Calculated values of maximum lasting d-shell moment and maximum instantaneous d-shell moment are tabulated for 13 crystals that contain oxygen. The method is PBEsol+DMFT and the program w2dynamics. All structures were first relaxed using r2SCAN. The calculations assume a paramagnet at 600 K. Unlike the other columns, the mean atomic mass comes directly from the formula.

| crystal | max. lasting moment of a d shell (μB) | max. instantaneous moment of a d shell (μB) | mean atomic mass (u) |
|---|---|---|---|
| La2MoO2 (I4/mmm) | 4.510 | 4.57 | 81 |
| TaNbGa2O8 (P2) | 0.050 | 1.35 | 45 |
| TaNbH2O6 (R3) | 0.000 | 1.34 | 37 |
| MnPtO2 (R-3m) | 3.888 | 3.99 | 71 |
| VNiO3 (R-3) | 1.808 | 1.87 | 32 |
| Hf2FeNiO6 (R3) | 3.848 | 3.87 | 57 |
| MgZrTiO5 (Cmc2_1) | 0.000 | 1.17 | 30 |
| Sr2ZrNbO6 (I4/m) | 0.343 | 1.47 | 46 |
| Ba2WMoO6 (Fm-3m) | 1.681 | 2.25 | 65 |
| K2TaRuO6 (Fm-3m) | 2.227 | 2.57 | 46 |
| Ti2N2O (Cmc2_1) | 0.051 | 1.33 | 28 |
| AlCuO2 (R-3m) | 0.007 | 0.37 | 31 |
| VInO3 (R3c) | 1.952 | 2.14 | 43 |

The maximum instantaneous d-shell moment ranges from 0.37 μB for AlCuO2 to 4.57 μB for La2MoO2. The maximum lasting d-shell moment and the maximum instantaneous d-shell moment tend to rise together. AlCuO2 and TaNbH2O6 go against this: AlCuO2 has the larger maximum lasting d-shell moment (0.007 μB against 0.000 μB), yet its maximum instantaneous d-shell moment is smaller (0.37 μB against 1.34 μB).